Table of shear modulus, maximum zone-centre phonon frequency without LO shift, Debye temperature and density for crystals of space group Cm

For 15 crystals of space group Cm, the shear modulus, maximum zone-centre phonon frequency without LO shift, Debye temperature and density were calculated with PET-MAD-S 1.6, using UPET, and are collected in the table.

```
crystal     shear modulus (GPa)  max. phonon at Γ, no LO shift (cm⁻¹)  elastic Debye temperature (K)  density (g/cm³)
HfSi4C5                   118.1                                883.86                          705.4             5.15
Si5Ge4SnC2                 62.7                                709.33                          475.1             4.39
Ta2NbV2C5                 147.0                                708.85                          583.0             9.89
Al2GaPN2                   87.4                                680.96                          670.0             3.78
TaNb5N6                   213.9                                675.92                          712.9             9.25
Sc4AsN3                    25.6                                590.70                          346.9             3.60
W2MoN3                    124.3                                523.78                          462.5            13.84
W3Si5Ge                   167.2                                430.25                          551.8            10.36
VWSi3Ge                   152.9                                414.52                          599.3             8.13
WMoAs2P2                  105.5                                389.92                          460.6             8.48
Sc3GaP4                    15.0                                356.75                          269.5             2.77
Cu5TeS4                    19.0                                346.04                          244.7             5.14
Zn5Te4Se                   25.4                                204.63                          235.2             5.58
GaIn2BiSb2                 22.3                                201.92                          195.1             6.13
GaGeSn2                    21.7                                165.90                          208.5             6.87
```

The highest density in the table is found for W2MoN3 (13.84 g/cm³), the lowest for Sc3GaP4 (2.77 g/cm³). In general, the shear modulus is higher where the density is higher. Not all crystals follow this pattern. For GaGeSn2, the density is 6.87 g/cm³ and thus higher than the 3.78 g/cm³ of Al2GaPN2, while the shear modulus of GaGeSn2 (21.7 GPa) is lower than that of Al2GaPN2 (87.4 GPa). A second departure is seen between W2MoN3 and TaNb5N6. The density is higher for W2MoN3 (13.84 g/cm³) than for TaNb5N6 (9.25 g/cm³), whereas the shear modulus is lower for W2MoN3 (124.3 GPa) than for TaNb5N6 (213.9 GPa).